# Poisson's ratio and minimum optical phonon frequency of crystals of three elements

Below are the Poisson's ratio and minimum optical phonon frequency of 14 crystals of three elements. None of these values is measured: each was calculated with PET-OMat-S+D3(BJ), using UPET 0.3.1.

| crystal | structure | Poisson's ratio | min. optical phonon at Γ (cm⁻¹) |
|---|---|---|---|
| Mg6TeS5 | C2 | 0.36 | 72 |
| Ga5InP6 | Cm | 0.26 | 49 |
| Hf3Si3N8 | R3 | 0.27 | 82 |
| Sb4Te3Se3 | P2/m | 0.26 | 36 |
| Ti3Si3N8 | R-3m | 0.32 | 116 |
| TaBiCl8 | P2 | 0.30 | 27 |
| WMo4S10 | Cm | 0.24 | 70 |
| MgZnO2 | P3m1 | 0.34 | 130 |
| TaAsBr8 | P2/m | 0.25 | -60 |
| Ti3Si3N8 | P-6 | 0.36 | 87 |
| WMo3S8 | Pmm2 | 0.24 | 26 |
| Al6TeO12 | R-3 | 0.28 | 228 |
| Mo4TeSe7 | Cm | 0.25 | 25 |
| C8NCl4 | P-1 | 0.26 | 36 |

The 3 crystals that contain molybdenum have a mean Poisson's ratio of 0.24, compared with 0.30 for the others. As the Poisson's ratio becomes higher, the minimum optical phonon frequency mostly becomes higher too, with some exceptions. Compare Mg6TeS5 with Al6TeO12: Mg6TeS5 has the higher Poisson's ratio (0.36 against 0.28) but the lower minimum optical phonon frequency (72 cm⁻¹ against 228 cm⁻¹). In the table of phonon frequencies, a negative value is the usual way of writing an imaginary frequency. An imaginary frequency means that the structure is not stable in this form.